**Data on surface energy, ionisation energy and electron affinity for films that contain oxygen**

Listed below are 8 films that contain oxygen with their surface energy, ionisation energy and electron affinity, all calculated with optB88-vdW in SIESTA.

\begin{tabular}{lrrrrr}
\hline
crystal & crystal structure & film & surface energy (J/m²) & ionisation energy (eV) & electron affinity (eV) \\
\hline
SiO2(100) & P4\_2/mnm & 8.5 Å & 1.6 & 8.85 & 4.5 \\
CdSnO3(100) & C2/m & 5.8 Å & 0.8 & 7.09 & 6.1 \\
ZnO(10-10) & wurtzite & 5.7 Å & 1.2 & 5.95 & 4.4 \\
Cd2SnO4(010) & Pbam & 5.1 Å & 1.2 & 5.93 & 5.1 \\
ZrO2(001) & I4\_1/amd & 13.3 Å & 1.4 & 5.90 & 2.9 \\
CuAgO(100) & P4\_322 & 4.4 Å & 0.9 & 5.40 & 5.1 \\
Rh2O3(0001) & R-3c & 9.2 Å & 1.6 & 5.19 & 4.7 \\
HfO2(010) & P2\_12\_12 & 10.3 Å & 3.1 & 4.22 & 1.6 \\
\hline
\end{tabular}

Values of surface energy range from 0.8 J/m² for CdSnO3(100) up to 3.1 J/m² for HfO2(010). Crystals with a higher surface energy mostly have a smaller electron affinity, though there are exceptions. Consider Rh2O3(0001) and ZnO(10-10). Although the surface energy of Rh2O3(0001) is higher (1.6 J/m² against 1.2 J/m²), its electron affinity is larger: 4.7 eV against 4.4 eV.